## Calculated minimum direct gaps of crystals of three elements

So far, 9 crystals of three elements have been calculated with PBE+D4 in VASP, and their minimum direct gaps are listed in the table. Before these calculations, all structures were relaxed with PBE. As for the mean atomic mass, it is given by the formula rather than computed.

| crystal | structure | mean atomic mass (u) | minimum direct gap (eV) |
|---|---|---|---|
| CsRbI2 | R-3m | 118.04 | 3.806 |
| CsAgCl2 | Cmcm | 77.92 | 2.633 |
| Ga3As2P | Imm2 | 65.00 | 0.589 |
| BaClF | P4/nmm | 63.93 | 5.449 |
| Ga2InP3 | P3m1 | 57.86 | 0.773 |
| CsMgCl3 | P6_3/mmc | 52.71 | 5.117 |
| K2BrCl | R-3m | 48.39 | 4.493 |
| GaAlP2 | P3m1 | 39.66 | 1.541 |
| LiAlS2 | R3m | 24.51 | 1.519 |

For minimum direct gap, the range runs from 0.589 eV for Ga3As2P up to 5.449 eV for BaClF. Here, mean atomic mass seems unrelated to minimum direct gap. On average, the minimum direct gap comes to 0.968 eV for the 3 crystals that contain gallium, against 3.836 eV for the rest.